Below are 14 crystals of space group Fmmm. Their longitudinal speed of sound and mean nearest-neighbour distance were calculated with PET-MAD-S 1.6. The program was UPET.

```
crystal	longitudinal speed of sound (km/s)	mean nearest-neighbour distance (Å)
NbMo2	5.2	2.7117
Cs2Pt3S4	2.5	2.6574
Hf2Te2HF3	4.4	2.2202
Ti8Si7Ge	6.6	2.6063
NbMo4	5.4	2.7192
TaMo2	4.8	2.7211
W2S3O3	6.5	2.0678
NbW2Mo2	4.8	2.7321
NbW6	4.5	2.7416
Nb3W2	4.3	2.7583
WMo2	5.1	2.7355
Cs2Pd2PtS4	2.7	2.6506
Cs2Pd3S4	2.9	2.6410
WMo6	5.3	2.7370
```

The longitudinal speed of sound ranges from 2.5 km/s for Cs2Pt3S4 to 6.6 km/s for Ti8Si7Ge. The mean nearest-neighbour distance does not tell us much about the longitudinal speed of sound here. The mean longitudinal speed of sound is 2.7 km/s for the 3 crystals that contain caesium. It is 5.2 km/s for the others.